## Computed volume per atom and density for crystals of space group Pa-3

The table below collects the volume per atom and density for 13 crystals of space group Pa-3, computed with PBE in VASP. Unlike the other columns, the mean atomic mass follows from the formula alone.

| crystal | mean atomic mass (u) | volume per atom (Å³) | density (g/cm³) |
|---|---|---|---|
| PtSb2 | 146 | 23.41 | 10.37 |
| PtAs2 | 115 | 18.53 | 10.30 |
| BeTe2 | 88 | 23.28 | 6.28 |
| RuS2 | 55 | 15.00 | 6.10 |
| AgO2 | 47 | 12.95 | 5.98 |
| GaAs | 72 | 21.92 | 5.48 |
| BeSe2 | 56 | 17.47 | 5.29 |
| MgTe2 | 93 | 29.91 | 5.17 |
| GaP2 | 44 | 18.20 | 4.00 |
| MgO2 | 19 | 9.72 | 3.21 |
| SiP2 | 30 | 15.77 | 3.16 |
| Si2P | 29 | 16.73 | 2.88 |
| MgS | 28 | 21.23 | 2.20 |

Nothing in the table has a volume per atom above that of MgTe2, 29.91 Å³, or below that of MgO2, 9.72 Å³. Broadly, crystals with a larger volume per atom also have a higher mean atomic mass, though not every pair follows this. Take MgS and RuS2, though. The volume per atom of MgS is larger, 21.23 Å³ to 15.00 Å³, but its mean atomic mass, at 28 u, is lower than the 55 u of RuS2. Similar volume per atom doesn't mean similar mean atomic mass, as PtAs2 (18.53 Å³) and GaP2 (18.20 Å³) show with a mean atomic mass of 115 u and 44 u respectively.